Computed ionisation energy and band gap for films that contain selenium

The table lists the ionisation energy and band gap of 9 films that contain selenium, calculated with HSE06 in the unnamed plane-wave code.

```
crystal           crystal structure    film  ionisation energy (eV)  band gap (eV)
Pb5Te3Se2(11-20)               R-3m   6.7 Å                     4.7           0.55
CdSn4Se5(100)                  I4/m   9.3 Å                     4.6           1.02
GaCdSbSe(11-20)                 R3m  15.1 Å                     5.3           1.48
CdHg2Se2S(100)               Cmc2_1  12.8 Å                     6.2           1.53
Ag2SnSeS2(100)               Cmc2_1  18.3 Å                     5.9           1.55
CuBSe2(110)                   I-42d   5.6 Å                     6.0           1.90
Ag2SiSe3(100)                Cmc2_1  18.0 Å                     5.9           1.95
ZnGaAgSe3(010)                   Cm  10.0 Å                     6.2           2.31
InCdAgSe3(010)                   Cm   4.3 Å                     6.0           2.36
```

In most cases, the larger the band gap, the higher the ionisation energy. The trend does not hold for Ag2SiSe3(100) and CdHg2Se2S(100), among others: Ag2SiSe3(100) has the larger band gap of the two (1.95 eV against 1.53 eV) but a lower ionisation energy (5.9 eV against 6.2 eV). A mean ionisation energy of 6.0 eV holds for the 4 crystals that contain silver, compared with 5.4 eV for the remaining ones.